Computed surface energy, band gap and mean nearest-neighbour distance of films that contain antimony

The following table gives calculated surface energy, band gap and mean nearest-neighbour distance for 7 films that contain antimony. The calculations used PBEsol as implemented in VASP.

```
crystal          crystal structure    film  surface energy (J/m²)  band gap (eV)  mean nearest-neighbour distance (Å)
SbTe(10-10)                  P-3m1  12.4 Å                  0.485            0.0                                 2.90
AlGaSbAs(11-20)                R3m  10.5 Å                  0.587            0.5                                 2.50
GaIn4Sb5(100)                 Imm2   9.1 Å                  0.450            0.7                                 2.75
Ga3SbP2(11-20)                P3m1   8.0 Å                  0.599            0.8                                 2.39
LaCuSb2(100)                P4/nmm   8.7 Å                  0.922            0.0                                 2.76
AlSb(110)                     Cmcm   4.2 Å                  0.362            0.0                                 2.69
Al3GaSb3P(010)                  Cm   8.5 Å                  0.604            0.7                                 2.51
```

SbTe(10-10) shows the largest mean nearest-neighbour distance in the table (2.90 Å), while Ga3SbP2(11-20) shows the smallest mean nearest-neighbour distance (2.39 Å). Crystals with a larger mean nearest-neighbour distance generally have a smaller band gap. GaIn4Sb5(100) has a larger mean nearest-neighbour distance than AlGaSbAs(11-20) (2.75 Å against 2.50 Å), yet its band gap is larger, at 0.7 eV against 0.5 eV. Although their mean nearest-neighbour distance is almost equal (2.75 Å for GaIn4Sb5(100), 2.76 Å for LaCuSb2(100)), the two crystals differ markedly in band gap, with 0.7 eV and 0.0 eV.